Calculated formation energy, band gap and volume per atom of crystals of space group R32 that contain indium

Below are PBEsol values of formation energy, band gap and volume per atom for 11 crystals of space group R32 that contain indium, all calculated with VASP.

```
crystal	formation energy (eV/atom)	band gap (eV)	volume per atom (Å³)
V2In3As3	0.1802	0.00	19.2
ZnIn5	0.0780	0.00	24.1
Mg5In	-0.0521	0.00	22.3
InAu5	-0.0952	0.00	17.6
GaInTe3	-0.1475	0.00	29.6
InFeO3	-1.3466	0.72	11.3
GaIn3O6	-1.7152	1.31	12.0
LaIn2BiO6	-1.9658	1.95	13.9
AlIn3O6	-1.9893	1.73	11.6
ScInB2O6	-2.6230	3.65	10.2
YAl2InO6	-2.8739	2.28	10.0
```

GaInTe3 has the largest volume per atom (29.6 Å³) and YAl2InO6 the smallest volume per atom (10.0 Å³). A larger band gap mostly goes with a smaller volume per atom, though not in every case. The trend does not hold for LaIn2BiO6 and InFeO3, among others: LaIn2BiO6 has the larger band gap of the two (1.95 eV against 0.72 eV) but a larger volume per atom (13.9 Å³ against 11.3 Å³). For the 6 crystals that contain oxygen, the mean volume per atom comes to 11.5 Å³. The other crystals average 22.6 Å³.